**Table of density of states near the Fermi level and work function for films with (001) faces**

We have now calculated the density of states near the Fermi level and work function for 14 films with (001) faces, using LDA in SIESTA, and the results are collected in the table. Before these calculations, we relaxed all structures with PBEsol.

| crystal | crystal structure | film | DOS within 0.2 eV of the Fermi level (states/eV per atom) | work function (eV) |
|---|---|---|---|---|
| TiSi(001) | Pnma | 5.0 Å | 1.22 | 4.3 |
| Co5Ni(001) | P2/m | 18.0 Å | 1.17 | 5.2 |
| Fe2Si(001) | I4/mmm | 4.4 Å | 1.16 | 4.5 |
| TiMo2(001) | Fmmm | 19.7 Å | 1.03 | 4.8 |
| Ir(001) | fcc | 17.3 Å | 0.96 | 5.6 |
| NbAl2(001) | – | 12 Å, Nb at the surface | 0.85 | 4.6 |
| CoPdGe2(001) | P2_1 | 14.6 Å | 0.57 | 4.7 |
| MgAl2Cu(001) | Cmcm | 7.1 Å | 0.50 | 3.9 |
| TaGaAs(001) | C2 | 4.5 Å | 0.49 | 4.1 |
| Cr3Se4(001) | C2/m | 16.8 Å | 0.48 | 4.9 |
| Ta2NbC3(001) | Immm | 14.2 Å | 0.42 | 4.2 |
| PtAs2(001) | – | 11 Å, As at the surface | 0.41 | 4.9 |
| NbAl12(001) | Im-3 | 7.6 Å | 0.39 | 4.1 |
| NiSi(001) | P2_13 | 8.9 Å | 0.32 | 4.9 |

The work function and the density of states near the Fermi level don't seem to be connected in any clear way here. Of the crystals in the table, TiSi(001) has the highest density of states near the Fermi level, at 1.22 states/eV per atom, and NiSi(001) the lowest, at 0.32 states/eV per atom.